Values of refractive index, lattice parameter b and volume per atom in crystals of space group P2/m

Using VASP and LDA, we obtained the refractive index, lattice parameter b and volume per atom of 6 crystals of space group P2/m, listed in the table that follows.

| crystal | long-wavelength refractive index | b (Å) | volume per atom (Å³) |
|---|---|---|---|
| ZrGe3O8 | 2.160 | 2.9606 | 10.024 |
| ZrHf3O8 | 2.203 | 3.1918 | 12.194 |
| ZrTi3O8 | 2.693 | 3.0104 | 10.690 |
| YAlGa2N4 | 2.867 | 3.1209 | 10.275 |
| Sc2AlInN4 | 2.904 | 3.1339 | 10.631 |
| YScGaInN4 | 3.026 | 3.2515 | 11.707 |

Broadly, where the lattice parameter b is larger, the refractive index is higher too. Compare ZrHf3O8 and YAlGa2N4. ZrHf3O8 has the larger lattice parameter b, 3.1918 Å against 3.1209 Å, yet the refractive index of ZrHf3O8, at 2.203, is lower than the 2.867 of YAlGa2N4. Looking at the refractive index, the largest value belongs to YScGaInN4 (3.026) and the smallest to ZrGe3O8 (2.160). Splitting the table, we find a mean refractive index of 2.352 for the 3 crystals that contain oxygen and of 2.932 for all others.